Table of volume per atom, lattice parameter c and minimum direct gap for crystals with the wurtzite structure

This table covers 11 crystals with the wurtzite structure. For each crystal it gives volume per atom, lattice parameter c and minimum direct gap. The values come from vdW-DF-C09 calculations run in SIESTA 5.4.2.

| crystal | volume per atom (Å³) | c (Å) | minimum direct gap (eV) |
|---|---|---|---|
| GaAs | 23.37 | 6.65 | 0.24 |
| SiGe | 21.80 | 6.50 | 0.44 |
| InP | 26.04 | 6.88 | 0.56 |
| GeS | 24.92 | 5.50 | 1.01 |
| AlSb | 29.67 | 7.19 | 1.10 |
| GaP | 20.68 | 6.38 | 1.27 |
| GaN | 11.60 | 5.22 | 1.79 |
| AlP | 20.88 | 6.39 | 2.39 |
| BP | 11.90 | 5.33 | 2.74 |
| BeTe | 22.35 | 6.56 | 3.44 |
| SiC | 10.58 | 5.09 | 3.88 |

The lattice parameter c and the volume per atom mostly rise together. Where the lattice parameter c is larger, the volume per atom is usually larger too. The tendency does not hold for every pair. For SiGe, the lattice parameter c is larger than for GeS (6.50 Å and 5.50 Å), but the volume per atom is smaller (21.80 Å³ and 24.92 Å³). Going down the group in the series BP 11.90 Å³, AlP 20.88 Å³, GaP 20.68 Å³, InP 26.04 Å³, the volume per atom goes up at some steps and down at others. Of all crystals in the table, AlSb has the largest volume per atom, with 29.67 Å³. SiC has the smallest, with 10.58 Å³.